Tabulated are calculated maximum gap near the Fermi level and maximum atomic spin moment (r2SCAN+D4, VASP) for 13 point defects in crystals that contain oxygen. Structures were relaxed beforehand with r2SCAN.

| crystal | crystal structure | defect | max. gap near the Fermi level (eV) | max. spin moment of an atom (μB) |
|---|---|---|---|---|
| BSbO4 | I-4 | B vacancy, cell of 23 atoms | 1.252 | 0.56 |
| SrSiO3 | cubic perovskite | Sb-doped, cell of 40 atoms | 2.265 | 0.32 |
| RbLuO2 | R-3m | H interstitial, cell of 29 atoms | 3.335 | 0.08 |
| MgZn3O4 | P3m1 | Cu-doped, cell of 32 atoms | 0.529 | 0.68 |
| Al2SiO5 | P-1 | Al-on-Si antisite (site 1 of 2), cell of 32 atoms | 6.474 | 0.29 |
| Mg2Zn2CdO5 | Cm | Zn vacancy (site 1 of 2), cell of 29 atoms | 1.703 | 0.37 |
| AlGaO3 | R32 | Al vacancy, cell of 39 atoms | 4.154 | 0.53 |
| Mg2Al3GaO8 | Cm | Mg vacancy (site 2 of 2), cell of 27 atoms | 3.291 | 0.52 |
| MgZnO2 | R-3m | F interstitial, cell of 29 atoms | 1.919 | 0.45 |
| Mg4ZnCdO6 | Pm | Mg vacancy (site 2 of 4), cell of 23 atoms | 2.760 | 0.36 |
| ZnSiO3 | Imm2 | 16.7% N | 1.561 | 0.54 |
| In2O3 | R-3c | 8.33% N | 1.004 | 0.57 |
| InGaZnO4 | R3m | Sr-doped, cell of 28 atoms | 1.911 | 0.08 |

- The maximum gap near the Fermi level ranges from 0.529 eV for Cu-doped MgZn3O4 to 6.474 eV for the Al-on-Si antisite in Al2SiO5.
- A larger maximum atomic spin moment tends to go with a smaller maximum gap near the Fermi level.
- Compared with Sr-doped InGaZnO4, the Al vacancy in AlGaO3 has a larger maximum atomic spin moment, 0.53 μB against 0.08 μB, but a larger maximum gap near the Fermi level, 4.154 eV against 1.911 eV.
- The Al vacancy in AlGaO3 and ZnSiO3 with 16.7% N have nearly the same maximum atomic spin moment (0.53 μB and 0.54 μB) but clearly different maximum gaps near the Fermi level (4.154 eV and 1.561 eV).
- Averaged over the 3 crystals that contain aluminium, the maximum gap near the Fermi level is 4.640 eV. The remaining crystals average 1.824 eV.